Summary of maximum atomic spin moment and surface energy across films with (110) faces

I've put the maximum atomic spin moment and surface energy of 14 films with (110) faces into the table below. The figures come from PBEsol calculations run in FLEUR MaX-R8.1.

| crystal | crystal structure | film | max. spin moment of an atom (μB) | surface energy (J/m²) |
|---|---|---|---|---|
| Co(110) | fcc | 9.8 Å | 1.9 | 2.92 |
| FeCoNi2(110) | Pmmm | 6.0 Å | 2.8 | 2.36 |
| GdN(110) | rock salt | 10.4 Å | 6.9 | 1.94 |
| CoNi(110) | P4/mmm | 6.9 Å | 1.9 | 2.79 |
| NiCu(110) | P4/mmm | 3.5 Å | 0.5 | 2.26 |
| TiCrN2(110) | P4/mmm | 8.3 Å | 2.4 | 1.41 |
| CoSi2(110) | P4/mmm | 7.6 Å | 0.0 | 1.35 |
| FePt(110) | P4/mmm | 9.5 Å | 3.1 | 2.54 |
| GdS(110) | rock salt | 9.8 Å | 6.9 | 1.25 |
| Ni(110) | fcc | 12.2 Å | 0.8 | 2.73 |
| CoNiPd2(110) | Pmmm | 8.5 Å | 2.0 | 1.90 |
| NiPt(110) | P4/mmm | 9.5 Å | 0.8 | 2.48 |
| FeNi(110) | P4/mmm | 7.0 Å | 2.9 | 2.81 |
| Fe(110) | bcc | 13.8 Å | 2.5 | 2.90 |

As far as this table goes, knowing the maximum atomic spin moment of a crystal tells you little about its surface energy.